Maximum gap near the Fermi level and maximum atomic spin moment of point defects in crystals that contain nitrogen, calculated values

Calculations with WC in GPAW 26.7.0 supply the maximum gap near the Fermi level and maximum atomic spin moment of the 13 point defects in crystals that contain nitrogen shown below. All structures used here were first relaxed with r2SCAN.

| crystal | crystal structure | defect | max. gap near the Fermi level (eV) | max. spin moment of an atom (μB) |
|---|---|---|---|---|
| Zn3MoN4 | Pmn2_1 | O-doped, cell of 32 atoms | 1.99 | 0.469 |
| Al3Ga2InN6 | Cm | Al vacancy (site 3 of 3), cell of 35 atoms | 1.33 | 0.254 |
| Si2GeN4 | Pm | 6.25% C | 1.92 | 0.243 |
| Si5GeN8 | Pm | 12.5% C | 2.61 | 0.224 |
| Al5GaN6 | P31m | Si-doped, cell of 36 atoms | 1.45 | 0.209 |
| Li3N | P6/mmm | C-doped, cell of 32 atoms | 0.50 | 0.204 |
| SiN2 | Pa-3 | Sb-doped, cell of 24 atoms | 2.69 | 0.196 |
| CaLiN | Pnma | Ca vacancy, cell of 23 atoms | 1.13 | 0.187 |
| Al2GaInN4 | P-42m | N interstitial, cell of 33 atoms | 0.67 | 0.186 |
| AlN | wurtzite | H interstitial, cell of 49 atoms | 2.24 | 0.184 |
| Zr3Si3N8 | R3 | Ge-doped, cell of 28 atoms | 0.58 | 0.099 |
| Si3N4 | I-43d | B-doped, cell of 28 atoms | 3.60 | 0.040 |
| GaN | wurtzite | 5.56% Cl | 1.59 | 0.000 |

- No clear relation between the maximum gap near the Fermi level and the maximum atomic spin moment can be discerned in this table.
- The mean maximum gap near the Fermi level is 2.28 eV for the 5 crystals that contain silicon, as against 1.36 eV for the rest of the table.
- The values of maximum gap near the Fermi level lie between 0.50 eV, found for C-doped Li3N, and 3.60 eV, found for B-doped Si3N4.